The table lists 8 crystals of space group Cmcm that contain oxygen with their lattice parameter b and density. Every value comes from my LDA calculations in GPAW 26.7.0.

```
crystal	b (Å)	density (g/cm³)
LiTaO3	7.442	5.809
WO3	9.456	6.226
VMnO4	8.116	4.506
Li4GeS2O2	8.165	2.683
La3NbO7	7.397	6.597
Li4GeO4	7.269	3.222
Y3NbO7	7.133	5.771
VInO4	8.387	4.899
```

The density ranges from 2.683 g/cm³ for Li4GeS2O2 up to 6.597 g/cm³ for La3NbO7. As far as I can tell, knowing the lattice parameter b of a crystal in this set tells you little about its density.

Take VMnO4 and Li4GeS2O2: the lattice parameter b hardly differs (8.116 Å against 8.165 Å), while the density goes from 4.506 g/cm³ to 2.683 g/cm³. If I take only the 3 crystals that contain lithium, the density averages 3.905 g/cm³. The others average 5.600 g/cm³.